For 6 crystals with the rock-salt structure, the lattice parameter a, minimum direct gap and density were calculated with LDA using GPAW 26.7.0, and the results are collected below.

```json
[
  {"crystal": "AgCl", "a (Å)": 5.36, "minimum direct gap (eV)": 3.12, "density (g/cm³)": 6.19},
  {"crystal": "LiCl", "a (Å)": 4.98, "minimum direct gap (eV)": 6.53, "density (g/cm³)": 2.28},
  {"crystal": "BN", "a (Å)": 3.46, "minimum direct gap (eV)": 5.83, "density (g/cm³)": 3.99},
  {"crystal": "LiI", "a (Å)": 5.82, "minimum direct gap (eV)": 4.48, "density (g/cm³)": 4.50},
  {"crystal": "LiBr", "a (Å)": 5.33, "minimum direct gap (eV)": 5.10, "density (g/cm³)": 3.81},
  {"crystal": "InN", "a (Å)": 4.60, "minimum direct gap (eV)": 1.25, "density (g/cm³)": 8.81}
]
```

Across the table, a higher density generally occurs with a smaller minimum direct gap. Compared with LiBr, BN has a higher density (3.99 g/cm³ versus 3.81 g/cm³) and yet a larger minimum direct gap (5.83 eV versus 5.10 eV).

The density increases steadily down the group: LiCl 2.28 g/cm³, LiBr 3.81 g/cm³, LiI 4.50 g/cm³. The highest density in the table belongs to InN (8.81 g/cm³), the lowest density to LiCl (2.28 g/cm³). The mean density is 3.53 g/cm³ among the 3 crystals that contain lithium and 6.33 g/cm³ among the rest.

As LDA usually gives slightly smaller volumes than measured, the densities here are likely slightly too high.